Computed band gap and effective electron mass for crystals of four elements

In this section I turn to 11 crystals of four elements. Their band gap and effective electron mass, as listed below, come from calculations with LDA that I carried out in GPAW 26.7.0 with local orbitals. The geometries come from an earlier relaxation with rev-vdW-DF2.

| crystal | structure | band gap (eV) | electron mass (mₑ) |
|---|---|---|---|
| ZnPbNCl | P3m1 | 1.219 | 0.334 |
| InAgBrCl | Amm2 | 0.914 | 0.409 |
| ScGe2BiS5 | P3m1 | 0.815 | 0.719 |
| SnPbSeS | P3m1 | 0.636 | 0.322 |
| Ge4Te2SeS | P1 | 0.618 | 0.229 |
| Ge5Sn3Se5S3 | Pm | 0.603 | 0.314 |
| BiSbTe2S | Cm | 0.548 | 0.222 |
| Ge4Te2SeS | Cm | 0.448 | 0.246 |
| GeBi2Sb2S7 | P-3m1 | 0.371 | 0.222 |
| BiSbSe2S | Cm | 0.352 | 0.226 |
| GeBiSb3S7 | P3m1 | 0.345 | 0.204 |

On the whole, crystals with a larger band gap also have a larger effective electron mass, although the rule is not without exceptions. I note an exception in ZnPbNCl and ScGe2BiS5. Although ZnPbNCl has a larger band gap (1.219 eV) than ScGe2BiS5 (0.815 eV), its effective electron mass of 0.334 mₑ is smaller than the 0.719 mₑ found for ScGe2BiS5. I have separated the 4 crystals that contain antimony from the rest. Their mean effective electron mass is 0.218 mₑ, against 0.368 mₑ for the others.